For this exercise we took 14 crystals that contain strontium and calculated their minimum direct gaps with r2SCAN, using GPAW 26.7.0. The results are in the table. The structures used here came from an earlier relaxation with PBEsol. Note for beginners: the mean atomic mass was obtained from the chemical formula alone, not from the calculations.

| crystal | structure | minimum direct gap (eV) | mean atomic mass (u) |
|---|---|---|---|
| Sr2ZrTiO6 | P4mm | 2.790 | 41.03 |
| SrCaTi2O6 | Fm-3m | 2.338 | 31.94 |
| SrLaGaO4 | I4mm | 4.044 | 51.46 |
| Sr2TaBiO6 | R-3 | 2.729 | 66.12 |
| SrLiGaP2 | I-4m2 | 1.178 | 45.25 |
| Ba2SrTi3O9 | Amm2 | 2.714 | 43.32 |
| BaSrZrTiO6 | F-43m | 2.889 | 46.00 |
| SrLaTiAlO6 | F-43m | 3.370 | 39.74 |
| Sr2HfTiO6 | Amm2 | 3.477 | 49.76 |
| Sr2NiTeO6 | C2/m | 1.663 | 45.75 |
| Sr2HfTiO6 | I4/m | 3.253 | 49.76 |
| Sr2TiPbO6 | P4mm | 1.895 | 52.63 |
| SrLi4Se2Cl2 | P4/mmm | 3.413 | 38.25 |
| SrTiO3 | P4mm | 2.746 | 36.70 |

In this set of crystals, the mean atomic mass told us little about the minimum direct gap. We saw no clear pattern between them. The minimum direct gap was largest for SrLaGaO4 at 4.044 eV and smallest for SrLiGaP2 at 1.178 eV. A close look at SrLiGaP2 and BaSrZrTiO6 was useful. Their mean atomic mass was almost equal, 45.25 u and 46.00 u, yet the minimum direct gap was 1.178 eV for SrLiGaP2 and 2.889 eV for BaSrZrTiO6.